With PBEsol in VASP, the elastic constant C12, Young's modulus and mean nearest-neighbour distance were calculated for 9 crystals of the Cu3Au type that contain gallium, and the table collects the results.

```
crystal  C12 (GPa)  Young's modulus (GPa)  mean nearest-neighbour distance (Å)
GaRu3          248                    154                                2.678
GaPt3          202                    252                                2.750
GaNi3          175                    224                                2.495
GaFe3          174                    180                                2.544
GaAu3          141                     35                                2.871
Zr3Ga           85                    145                                3.038
LuGa3           49                    113                                2.930
MgGa3           48                     40                                2.930
YGa3            47                    110                                2.976
```

- The mean nearest-neighbour distance and the elastic constant C12 tend to move in opposite directions across the table.
- A counterexample is GaRu3, whose mean nearest-neighbour distance of 2.678 Å is larger than the 2.495 Å of GaNi3, while its elastic constant C12, 248 GPa, is higher than the 175 GPa found for GaNi3.
- In the table, the largest mean nearest-neighbour distance belongs to Zr3Ga (3.038 Å) and the smallest mean nearest-neighbour distance to GaNi3 (2.495 Å).